Below, the effective electron mass and minimum direct gap of 8 crystals of three elements are shown. These values were obtained from LDA+U calculations in VASP. The crystal structures were relaxed beforehand with r2SCAN. This is a different method.

```
crystal   structure  electron mass (mₑ)  minimum direct gap (eV)
WSnO5          I4mm                1.34                     2.18
LiTaN2         R-3m                0.66                     1.79
HfWO5          I4mm                0.42                     1.39
ZrWO5          I4mm                0.42                     1.28
HfSnO4         R-3m                0.36                     2.70
NaTaN2         R-3m                0.34                     0.85
TaAgN2         R-3m                0.33                     1.12
Cu2SiSe3         Cc                0.09                     0.59
```

When the crystals are compared, a larger effective electron mass is usually matched by a larger minimum direct gap. One exception is LiTaN2 compared with HfSnO4: LiTaN2 has the larger effective electron mass of the two (0.66 mₑ against 0.36 mₑ), yet its minimum direct gap is smaller (1.79 eV against 2.70 eV). At the top of the range in minimum direct gap stands HfSnO4, with 2.70 eV. At the bottom stands Cu2SiSe3, with 0.59 eV. The crystals that contain oxygen number 4. A mean minimum direct gap of 1.89 eV is found for them, against 1.09 eV for the rest.